## Elastic constant C33 and volume per atom across crystals of two elements

The table below lists 8 crystals of two elements with their elastic constant C33 and volume per atom, all of them calculated with PET-OMat-S in UPET 0.3.1.

| crystal | C33 (GPa) | volume per atom (Å³) |
|---|---|---|
| Sn3Sb4 (P6_3/m) | 35.57 | 38.93 |
| ZrO2 (I4/m) | 160.43 | 14.87 |
| ZrO2 (P4_2/nmc) | 256.04 | 11.56 |
| NiHg (P4/mmm) | 127.71 | 15.62 |
| MgTe (wurtzite) | 55.07 | 34.52 |
| W5Te8 (P-3m1) | 107.48 | 24.36 |
| PtBi (NiAs type) | 198.34 | 23.60 |
| Hf4Sn3 (P6/mmm) | 208.61 | 22.34 |

If you sort by elastic constant C33, the volumes per atom tend to drop as you go, so a higher elastic constant C33 mostly goes with a smaller volume per atom. The tendency does not hold for every pair. PtBi has the higher elastic constant C33 (198.34 GPa against 127.71 GPa for NiHg), yet its volume per atom of 23.60 Å³ is larger than that of NiHg, at 15.62 Å³. Comparing Hf4Sn3 with ZrO2 (I4/m) gives another case that breaks the pattern, since Hf4Sn3 has the higher elastic constant C33, 208.61 GPa compared with 160.43 GPa, and yet its volume per atom of 22.34 Å³ is larger than the 14.87 Å³ of ZrO2 (I4/m).